**Computed electron affinity, band gap and surface energy for films with (11-20) faces**

For 9 films with (11-20) faces, the electron affinity, band gap and surface energy were calculated with r2SCAN. The calculations were performed with VASP, and the results are collected in the table.

```
crystal            crystal structure    film  electron affinity (eV)  band gap (eV)  surface energy (J/m²)
MgZnTe2(11-20)                  P3m1   8.8 Å                   3.103            2.8                   0.29
ZnCd2TeSe2(11-20)               P3m1   8.8 Å                   3.979            1.8                   0.34
MgHgSe2(11-20)                   R3m   8.6 Å                   4.327            1.8                   0.34
Zn2SeS(11-20)                   P3m1   3.9 Å                   2.948            3.4                   0.35
SnPb4Se3S2(11-20)               R-3m   6.4 Å                   3.927            0.2                   0.53
Li2S(11-20)                 P6_3/mmc   9.7 Å                   1.488            3.8                   0.53
MgCdS2(11-20)                   R-3m  15.2 Å                   3.992            1.3                   0.86
GeSn5C4(11-20)                   R3m   7.5 Å                   4.164            0.5                   1.17
LaLuO3(11-20)                   P3m1   5.6 Å                   1.160            3.0                   1.32
```

In general, a larger electron affinity is accompanied by a smaller band gap. An exception to this trend is MgHgSe2(11-20): its electron affinity is larger than that of SnPb4Se3S2(11-20) (4.327 eV vs 3.927 eV), yet its band gap is larger (1.8 eV vs 0.2 eV). The band gap ranges from 0.2 eV for SnPb4Se3S2(11-20) to 3.8 eV for Li2S(11-20). Comparable values of the electron affinity are obtained for ZnCd2TeSe2(11-20) and SnPb4Se3S2(11-20) (3.979 eV and 3.927 eV). Their band gaps, however, are clearly different: 1.8 eV for ZnCd2TeSe2(11-20) and 0.2 eV for SnPb4Se3S2(11-20).